## Outward shift of the neighbours and defect formation energy of point defects in crystals that contain selenium

This table contains calculated values of outward shift of the neighbours and defect formation energy for 12 point defects in crystals that contain selenium. All calculations were done in VASP using rev-vdW-DF2.

```
crystal      crystal structure                                                       defect  mean outward shift of neighbours (Å)  defect formation energy (eV)
Hf2Se3S                   P3m1                   Se vacancy (site 2 of 3), cell of 23 atoms                                 0.054                           3.7
TiPtSe2S2                P-3m1                           S-on-Pt antisite, cell of 24 atoms                                 0.040                           1.4
TiMo3Se4S4                Pmm2  Mo-on-Se antisite (next to 2 Mo and 1 Ti), cell of 24 atoms                                 0.025                           3.1
NbMo3Se8                 P-6m2                   Mo vacancy (site 1 of 2), cell of 35 atoms                                 0.007                           5.3
NbWMo2Se8                P-6m2                           W-on-Mo antisite, cell of 36 atoms                                 0.001                           0.4
Sn4SeS7                     Cm            Se-on-Sn antisite (site 3 of 4), cell of 24 atoms                                -0.019                           2.1
CdPbSeS                    R3m                                 Se vacancy, cell of 27 atoms                                -0.028                           2.2
WMo3Se8                   Pmm2            Mo-on-Se antisite (site 1 of 4), cell of 24 atoms                                -0.064                           4.9
NbWSe4                   P-6m2                   Se vacancy (next to 3 W), cell of 23 atoms                                -0.066                           3.4
PtSnSe2S2                 P3m1            Pt-on-S antisite (next to 3 Sn), cell of 24 atoms                                -0.148                           1.3
WSeS                      P3m1             W-on-Se antisite (site 2 of 4), cell of 36 atoms                                -0.157                           5.5
W2Mo2Te5Se3               P3m1                   Te vacancy (site 5 of 5), cell of 35 atoms                                -0.216                           2.3
```

The values show no clear connection between defect formation energy and outward shift of the neighbours. With 5.5 eV, the W-on-Se antisite in WSeS has the highest defect formation energy in the table, while the W-on-Mo antisite in NbWMo2Se8 has the lowest, 0.4 eV.

The defect energies refer to neutral defects, with atoms exchanged with the pure elements.